# Crystals of space group C2/m that contain tellurium compared by band gaps

The table below lists the band gaps of 6 crystals of space group C2/m that contain tellurium, as calculated with r2SCAN in GPAW 26.7.0. The geometries were not optimised in this step, having previously been relaxed with PBEsol. Of the quantities listed, only the mean atomic mass is independent of the calculations, since it is fixed by the formula.

```
crystal      mean atomic mass (u)  band gap (eV)
Te                          127.6            0.0
Mg6Te4SeS                    63.9            1.0
Ge3PbTe2Se2                 104.8            0.4
Cd2Pb3Te5                   148.4            0.2
Sr2PtTeO6                    59.4            2.5
Sr2NiTeO6                    45.8            1.6
```

As a rule, though with some exceptions, the crystals with a larger band gap are those with a lower mean atomic mass. One departure concerns Cd2Pb3Te5 and Te. With a band gap of 0.2 eV, Cd2Pb3Te5 exceeds Te (0.0 eV), while its mean atomic mass, at 148.4 u, is higher than that of Te, at 127.6 u. Within this set, the largest band gap belongs to Sr2PtTeO6 (2.5 eV), while the smallest band gap is found for Te (0.0 eV).